### Computed work function and density of states near the Fermi level across films that contain lithium

Calculations with PBEsol, carried out in VASP 6.6.1, give the work function and density of states near the Fermi level of the 14 films that contain lithium listed below. The crystal structures had been relaxed beforehand with PBE.

```
crystal          crystal structure                     film  work function (eV)  DOS within 0.2 eV of the Fermi level (states/eV per atom)
LiFeAs(100)                 P4/nmm                    7.6 Å                 4.2                                                      0.710
Li2Mg(100)                    Cmcm                    7.3 Å                 3.4                                                      0.666
LiGa2Ru(110)               Heusler                    4.3 Å                 3.9                                                      0.584
LiNiO2(001)               I4_1/amd                    6.3 Å                 5.1                                                      0.579
LiYAlSi2(100)                 Imm2                    6.0 Å                 3.9                                                      0.543
LiInCdNi(110)                F-43m                    6.8 Å                 4.1                                                      0.503
Li2InPt3(11-20)                  –   8 Å, In at the surface                 4.4                                                      0.489
Li9Al4(110)                    P-1                   13.0 Å                 3.7                                                      0.410
LiAl2Ni(110)               Heusler                    8.3 Å                 3.7                                                      0.390
LiZn(111)                        –  14 Å, Li at the surface                 3.0                                                      0.341
LiInO(110)                  P4/mmm                   10.7 Å                 4.2                                                      0.177
LiBe2GePb(100)              P4/nmm                    7.9 Å                 3.8                                                      0.176
LiBC5(010)                    Amm2                    3.8 Å                 5.7                                                      0.167
Li2AuP(0001)              P6_3/mmc                    3.9 Å                 1.6                                                      0.053
```

Comparing density of states near the Fermi level with work function across the table reveals no clear pattern. Of all the entries, LiFeAs(100) reaches the highest density of states near the Fermi level and Li2AuP(0001) the lowest density of states near the Fermi level, at 0.710 states/eV per atom and 0.053 states/eV per atom respectively.